The table lists density and lattice parameter a for 13 crystals with the bcc structure. All values were calculated with revPBE+D4 in VASP 6.6.1.

| crystal | density (g/cm³) | a (Å) |
|---|---|---|
| Pb | 11.4 | 3.93 |
| Bi | 11.6 | 3.92 |
| Sn | 7.5 | 3.74 |
| Hf | 13.3 | 3.55 |
| Li | 0.6 | 3.45 |
| Au | 18.9 | 3.26 |
| Ti | 4.6 | 3.25 |
| Ag | 10.5 | 3.24 |
| Mo | 10.4 | 3.13 |
| Pt | 21.3 | 3.12 |
| Pd | 11.8 | 3.11 |
| V | 6.4 | 2.98 |
| Fe | 8.4 | 2.81 |

For Pt, the density is 21.3 g/cm³. No other crystal in the table reaches this value. At the other end, Li has the lowest density, 0.6 g/cm³. The lattice parameter a does not follow the density in any clear way here.